For 8 films that contain silicon I calculated the minimum direct gap, electron affinity and ionisation energy with AM05, running the calculations in SIESTA 5.4.2. The results are in the table that follows. All structures come from an earlier relaxation with r2SCAN.

\begin{tabular}{lrrrrr}
\hline
crystal & crystal structure & film & minimum direct gap (eV) & electron affinity (eV) & ionisation energy (eV) \\
\hline
Y2Si2O7(010) & P2\_1/c & 10.8 Å & 4.362 & 1.8 & 6.17 \\
SiGeO4(001) & P2\_1/c & 9.4 Å & 2.560 & 4.3 & 6.88 \\
SiGe2(101) & I4\_1/amd & 3.9 Å, H-capped & 2.244 & 2.7 & 4.79 \\
SiO2(001) & C2/c & 10.3 Å & 1.945 & 4.7 & 6.65 \\
ZnSiAsP(010) & Cc & 3.9 Å & 1.324 & 4.2 & 5.47 \\
Si3Sn(100) & C2/m & 9.9 Å, H-capped & 1.014 & 3.6 & 4.56 \\
Si2Ge3Sn(010) & Imm2 & 18.2 Å, H-capped & 0.587 & 3.4 & 3.98 \\
Ti2Pt2SiGe(11-20) & R3m & 10.4 Å & 0.151 & 3.7 & 3.88 \\
\hline
\end{tabular}

Of all the crystals here, SiGeO4(001) has the highest ionisation energy (6.88 eV), while Ti2Pt2SiGe(11-20) has the lowest (3.88 eV). As a tendency, the ionisation energy and the minimum direct gap rise together in this table. The tendency does not hold for SiGeO4(001) and Y2Si2O7(010). The ionisation energy of SiGeO4(001) is 6.88 eV and that of Y2Si2O7(010) is 6.17 eV, but the minimum direct gap of SiGeO4(001), 2.560 eV, is smaller than the 4.362 eV of Y2Si2O7(010). Averaged over the 3 crystals that contain oxygen, the ionisation energy is 6.57 eV, compared with 4.54 eV for the remaining crystals.